## Results for crystals of three elements: band gaps

Below are 9 crystals of three elements with their band gaps. The values come from calculations with WC, run in PySCF. All calculations start from structures relaxed with r2SCAN. The mean atomic mass needs no calculation. The formula alone fixes it.

| crystal | structure | band gap (eV) | mean atomic mass (u) |
|---|---|---|---|
| Si3GeO8 | Cmmm | 3.9 | 24 |
| K2P4S7 | C2/c | 1.5 | 33 |
| Al3InAs4 | P-43m | 1.3 | 62 |
| ZnPbO2 | P4mm | 1.4 | 76 |
| HfPbO3 | R3m | 2.9 | 87 |
| Cd3Te2Se | P-3m1 | 0.0 | 112 |
| La2Ag3Pt3 | Amm2 | 0.0 | 148 |
| La2BiTe | I4_1/amd | 0.0 | 154 |
| GeSnPb6 | P-42m | 0.0 | 179 |

The 3 crystals that contain oxygen have a mean band gap of 2.7 eV. The rest average 0.5 eV. Where the band gap is larger, the mean atomic mass is mostly lower. An exception is HfPbO3. It has a larger band gap than Al3InAs4 (2.9 eV and 1.3 eV), yet a higher mean atomic mass (87 u and 62 u).